Formation energy and mean nearest-neighbour distance across a set of crystals of space group Cm that contain phosphorus

In the following table, 18 crystals of space group Cm that contain phosphorus are compared by their formation energy and mean nearest-neighbour distance. These values come from calculations with PET-OMat-S in UPET.

```json
[
  {"crystal": "Cs4Sb3As2P", "formation energy (eV/atom)": -0.403, "mean nearest-neighbour distance (Å)": 3.032},
  {"crystal": "Al3In3Sb4AsP", "formation energy (eV/atom)": -0.143, "mean nearest-neighbour distance (Å)": 2.635},
  {"crystal": "AlIn4SbAs5P", "formation energy (eV/atom)": -0.145, "mean nearest-neighbour distance (Å)": 2.597},
  {"crystal": "Ga5In2Sb5P2", "formation energy (eV/atom)": -0.144, "mean nearest-neighbour distance (Å)": 2.575},
  {"crystal": "AlIn4Sb2P3", "formation energy (eV/atom)": -0.193, "mean nearest-neighbour distance (Å)": 2.567},
  {"crystal": "Nb4AsP3", "formation energy (eV/atom)": -0.901, "mean nearest-neighbour distance (Å)": 2.558},
  {"crystal": "AlGaIn3As4P", "formation energy (eV/atom)": -0.299, "mean nearest-neighbour distance (Å)": 2.519},
  {"crystal": "Ga2In4As3P3", "formation energy (eV/atom)": -0.261, "mean nearest-neighbour distance (Å)": 2.489},
  {"crystal": "Al2Ga3Sb3P2", "formation energy (eV/atom)": -0.252, "mean nearest-neighbour distance (Å)": 2.487},
  {"crystal": "Al5InAs2P4", "formation energy (eV/atom)": -0.500, "mean nearest-neighbour distance (Å)": 2.417},
  {"crystal": "Al3Ga2In3P8", "formation energy (eV/atom)": -0.409, "mean nearest-neighbour distance (Å)": 2.411},
  {"crystal": "Al2Ga2AsP3", "formation energy (eV/atom)": -0.494, "mean nearest-neighbour distance (Å)": 2.394},
  {"crystal": "Al3Ga2InP6", "formation energy (eV/atom)": -0.477, "mean nearest-neighbour distance (Å)": 2.393},
  {"crystal": "Zn3Al3As2PS3", "formation energy (eV/atom)": -0.678, "mean nearest-neighbour distance (Å)": 2.364},
  {"crystal": "Al5GaP5N", "formation energy (eV/atom)": -0.575, "mean nearest-neighbour distance (Å)": 2.234},
  {"crystal": "ScAlInBP4", "formation energy (eV/atom)": -0.314, "mean nearest-neighbour distance (Å)": 2.230},
  {"crystal": "AlInB6Sb4P4", "formation energy (eV/atom)": 0.183, "mean nearest-neighbour distance (Å)": 2.069},
  {"crystal": "W2P3N", "formation energy (eV/atom)": -0.173, "mean nearest-neighbour distance (Å)": 2.046}
]
```

The highest formation energy is found for AlInB6Sb4P4 and the lowest for Nb4AsP3, with values of 0.183 eV/atom and -0.901 eV/atom. Knowing the mean nearest-neighbour distance of a crystal here does not say much about its formation energy. For the crystals that contain antimony, 7 in total, the mean formation energy is -0.157 eV/atom. For the rest it is -0.462 eV/atom. With 2.575 Å and 2.558 Å, Ga5In2Sb5P2 and Nb4AsP3 are very close in mean nearest-neighbour distance. Their formation energy, however, is -0.144 eV/atom for Ga5In2Sb5P2 and -0.901 eV/atom for Nb4AsP3.